The table below lists the longitudinal speed of sound, formation energy, Poisson's ratio and shear modulus of 12 crystals that contain zinc. All values were calculated with SevenNet-l3i5 in SevenNet.

```
crystal            structure  longitudinal speed of sound (km/s)  formation energy (eV/atom)  Poisson's ratio  shear modulus (GPa)
MgZn2Cd3Te6             P31m                               3.268                      -0.527            0.340                   13
MgZn13                 Fm-3c                               3.635                      -0.001            0.417                   12
ZnGaCu2               P4/mmm                               3.999                      -0.089            0.439                   14
Zn4TeSe2S              I-42m                               4.160                      -0.663            0.335                   21
LiZnAs          half-Heusler                               4.526                      -0.531            0.257                   31
TiZn3             Cu3Au type                               4.720                      -0.225            0.339                   36
Ba3MgZn2B3O9F3            R3                               5.123                      -2.717            0.332                   30
MgZnCdCuO4                Pm                               5.134                      -1.310            0.385                   25
NbZn2            cubic Laves                               5.214                      -0.168            0.330                   56
Zn5CuO6                P-4m2                               5.596                      -1.239            0.390                   31
MgZn3F8                 Immm                               5.802                      -2.658            0.331                   37
MgZnSiO4          I2_12_12_1                               6.939                      -2.402            0.334                   44
```

The Poisson's ratio spans a range from 0.257 for LiZnAs up to 0.439 for ZnGaCu2, which mark the lowest and highest values in the set. The Poisson's ratio mostly runs against the shear modulus. Crystals whose shear modulus is higher generally show a lower Poisson's ratio. A case that breaks the pattern is Zn5CuO6. Its shear modulus of 31 GPa is higher than the 21 GPa of Zn4TeSe2S, and yet its Poisson's ratio, at 0.390, is higher than the 0.335 of Zn4TeSe2S. For the 3 entries that contain copper, the Poisson's ratio averages 0.405. For all other entries the average is 0.335.